The following table gives the calculated band gap and effective hole mass for each of 10 crystals that contain titanium. All values were obtained with rVV10 in VASP. The crystal structures used here had previously been relaxed with r2SCAN. Whether each of these crystals can be made is not settled by calculations of this kind. Some of them exist only on paper.

| crystal | structure | band gap (eV) | hole mass (mₑ) |
|---|---|---|---|
| Ti4PdPt3SiSn3 | R3m | 0.757 | 0.78 |
| Ti4PdPt3Si4 | P-43m | 0.846 | 0.80 |
| TiCdN2 | P3m1 | 0.643 | 0.38 |
| Ti4PdPt3Si3Sn | R3m | 0.800 | 0.77 |
| Ti4PdPt3Sn4 | P-43m | 0.748 | 0.80 |
| Ti4PdPt3Si2Sn2 | Cmm2 | 0.771 | 0.80 |
| TiZnN2 | P3m1 | 1.056 | 0.42 |
| CaTi2PbO6 | P4mm | 2.017 | 0.78 |
| CaTiN2 | P3m1 | 1.580 | 0.71 |
| TiNiGe | half-Heusler | 0.661 | 0.89 |

The effective hole mass is largest for TiNiGe, which reaches 0.89 mₑ, and smallest for TiCdN2, which has 0.38 mₑ. In this table, the band gap and the effective hole mass show no clear relation to each other. Averaged over the 3 crystals that contain nitrogen, the effective hole mass is 0.50 mₑ. For the remaining crystals the mean is 0.80 mₑ.